The distance to the site's neighbours and change in volume per atom of point defects in crystals that contain oxygen

Below, 11 point defects in crystals that contain oxygen are compared by their distance to the site's neighbours and change in volume per atom, each calculated with SevenNet-0 as implemented in SevenNet 0.13.0.

| crystal | crystal structure | defect | mean distance to neighbours (Å) | change in volume (%) |
|---|---|---|---|---|
| Y2Ti2O7 | Fd-3m | P-doped, cell of 44 atoms | 2.385 | 5.42 |
| AlGaO3 | C2/m | 5.56% Cl | 2.426 | 5.30 |
| Ti2GaCuO6 | R3 | In-doped, cell of 40 atoms | 2.171 | 2.51 |
| MgZn2CdO4 | P3m1 | F-doped, cell of 32 atoms | 2.232 | 1.91 |
| Mg5ZnO6 | P31m | 6.67% Ga | 1.908 | 0.98 |
| Li2TaNbO6 | R3 | N-doped, cell of 40 atoms | 2.180 | 0.98 |
| HfO2 | P2_1/c | Zr-doped, cell of 24 atoms | 2.179 | 0.60 |
| ZrHf2TiO8 | Pm | Ta-doped, cell of 24 atoms | 2.100 | −0.10 |
| MgZnO2 | Pm | Li-doped, cell of 24 atoms | 2.171 | −1.83 |
| Ba2SrO3 | P-3m1 | 25% La | 2.531 | −2.77 |
| Y2TaNbO8 | C2 | Hf-doped, cell of 24 atoms | 2.247 | −2.93 |

- Of all entries, P-doped Y2Ti2O7 shows the largest change in volume per atom, 5.42 %, and Hf-doped Y2TaNbO8 the smallest, −2.93 %.
- The change in volume per atom does not follow the distance to the site's neighbours in any clear way across this set.
- F-doped MgZn2CdO4 and Hf-doped Y2TaNbO8 have nearly the same distance to the site's neighbours (2.232 Å and 2.247 Å), yet their change in volume per atom values differ clearly, at 1.91 % and −2.93 %.